Crystals of space group Pm: formation energy and mean nearest-neighbour distance

Below are formation energy and mean nearest-neighbour distance of 15 crystals of space group Pm. The values come from PBEsol calculations run in SIESTA 5.4.2.

| crystal | formation energy (eV/atom) | mean nearest-neighbour distance (Å) |
|---|---|---|
| Al3BN4 | -1.4494 | 1.737 |
| Al2B2P3N | -0.4471 | 1.891 |
| GaInAsN | -0.1161 | 2.175 |
| GaIn3As2N2 | -0.1221 | 2.236 |
| Zn4Se3S | -0.6670 | 2.376 |
| SiSnPbC | 0.8991 | 2.377 |
| Ni2PdPtGe4 | -0.3815 | 2.398 |
| HfV3Si4 | -0.5292 | 2.452 |
| V3In3As8 | 0.0602 | 2.465 |
| HfTiNb2Si4 | -0.7675 | 2.507 |
| CsRbGe2Cl6 | -1.5927 | 2.568 |
| Ni3Sn2BiSb | -0.1004 | 2.596 |
| SiGe5Sb8 | 0.2732 | 2.675 |
| Zr4GeSb7 | -0.6317 | 2.931 |
| Zr4GeBi7 | -0.3558 | 3.009 |

Formation energy ranges from -1.5927 eV/atom for CsRbGe2Cl6 to 0.8991 eV/atom for SiSnPbC. No clear link between mean nearest-neighbour distance and formation energy appears in these data. With mean nearest-neighbour distance of 2.377 Å and 2.398 Å, SiSnPbC and Ni2PdPtGe4 are near twins in that respect. In formation energy they differ: 0.8991 eV/atom and -0.3815 eV/atom.

Some of these crystals exist only on paper. The calculations do not show which of them can be made.